For 16 crystals that contain gallium, the estimated Vickers hardness and Debye temperature were calculated with PET-MAD-S 1.6 using UPET 0.3.1, and the values are given below.

| crystal | structure | estimated Vickers hardness (GPa) | elastic Debye temperature (K) |
|---|---|---|---|
| Al2Ga3InAsN5 | P3 | 13.0 | 556 |
| Ga2InN3 | I-4m2 | 13.0 | 519 |
| Al5Ga3P4N4 | P1 | 11.1 | 604 |
| Ga3BP4 | P-43m | 10.0 | 512 |
| Ga4B2Sb3P3 | P1 | 8.2 | 391 |
| AlGa4P5 | Imm2 | 7.4 | 436 |
| Ga4B2Sb5P | P1 | 7.0 | 332 |
| AlGa2AsP2 | P3m1 | 6.8 | 404 |
| Ga2InAsP2 | Imm2 | 6.0 | 338 |
| Ga8Sb3As2P3 | P3m1 | 5.7 | 314 |
| AlGa3Sb2As2 | Amm2 | 5.2 | 292 |
| GaIn2AsP2 | P3m1 | 5.0 | 295 |
| GaIn2B3Sb6 | P3m1 | 4.6 | 258 |
| GaInSbP | Pmm2 | 4.5 | 265 |
| AlGa2InSb4 | Ima2 | 3.7 | 231 |
| GaInSb2 | P3m1 | 3.7 | 220 |

- The lowest Debye temperature was calculated for GaInSb2 and the highest for Al5Ga3P4N4, with values of 220 K and 604 K respectively.
- A tendency is seen for the Debye temperature to rise with the estimated Vickers hardness: a higher estimated Vickers hardness mostly goes with a higher Debye temperature.
- This tendency is not followed by Ga2InN3 and Al5Ga3P4N4. Although Ga2InN3 has the higher estimated Vickers hardness (13.0 GPa, compared with 11.1 GPa for Al5Ga3P4N4), its Debye temperature of 519 K is lower than the 604 K of Al5Ga3P4N4.
- For the 3 entries that contain nitrogen, the mean Debye temperature comes to 560 K. The other entries give a mean of 330 K.